Below are the calculated density and entropy at 298 K of 6 crystals that contain niobium. The calculations used PET-OMAD-S as implemented in UPET 0.3.1.

```
crystal,density (g/cm³),entropy at 298 K (J/(K·mol of atoms))
NbIr3 (Cu3Au type),19.0,34
Nb6IrSn (Pm-3),10.4,36
NbMo3 (P4/mmm),10.0,29
NbW2 (I4/mmm),15.7,32
NbN (I4_1md),8.3,16
TiNb2C3 (Immm),7.0,17
```

Of all the entries, NbIr3 reaches the highest density and TiNb2C3 the lowest, with 19.0 g/cm³ and 7.0 g/cm³ respectively. Crystals with a higher entropy at 298 K tend to have a higher density as well, though not in every case. The tendency does not hold for Nb6IrSn and NbIr3. Although the entropy at 298 K of Nb6IrSn is higher (36 J/(K·mol of atoms) compared with 34 J/(K·mol of atoms)), its density of 10.4 g/cm³ is lower than the 19.0 g/cm³ of NbIr3.